**The calculated effective electron mass and effective hole mass of a set of crystals that contain boron**

Using PBEsol in Quantum ESPRESSO, we calculated the effective electron mass and effective hole mass of 9 crystals that contain boron, and the results are collected in the table below. The figure for mean atomic mass is no product of the calculations: the formula fixes it.

\begin{tabular}{lrrr}
\hline
crystal & mean atomic mass (u) & electron mass (mₑ) & hole mass (mₑ) \\
\hline
InBSbP (R3m) & 69.59 & 0.3 & 0.154 \\
B3Sb2As (Imm2) & 58.48 & 0.3 & 0.215 \\
InBN2 (R3m) & 38.41 & 0.2 & 0.333 \\
AlGa3B2N6 (Cm) & 28.48 & 0.4 & 0.665 \\
YSc3B2N6 (Cm) & 27.45 & 1.3 & 1.496 \\
AlGaB2N4 (P1) & 21.79 & 0.6 & 2.023 \\
ScAlB2N4 (P1) & 18.70 & 1.0 & 1.222 \\
BPC2 (P222\_1) & 16.45 & 0.4 & 0.285 \\
Al3B4N7 (R3m) & 15.87 & 0.4 & 0.935 \\
\hline
\end{tabular}

The effective electron mass spans the range from 0.2 mₑ for InBN2 to 1.3 mₑ for YSc3B2N6. On the whole, crystals with a larger effective electron mass also have a larger effective hole mass, though the rule is not strict.

One pair that breaks the pattern is InBSbP and InBN2. Although InBSbP has a larger effective electron mass (0.3 mₑ, compared with 0.2 mₑ for InBN2), its effective hole mass is smaller (0.154 mₑ, compared with 0.333 mₑ). Averaged over the 6 crystals that contain nitrogen, the effective electron mass is 0.7 mₑ. For the others, it is 0.3 mₑ.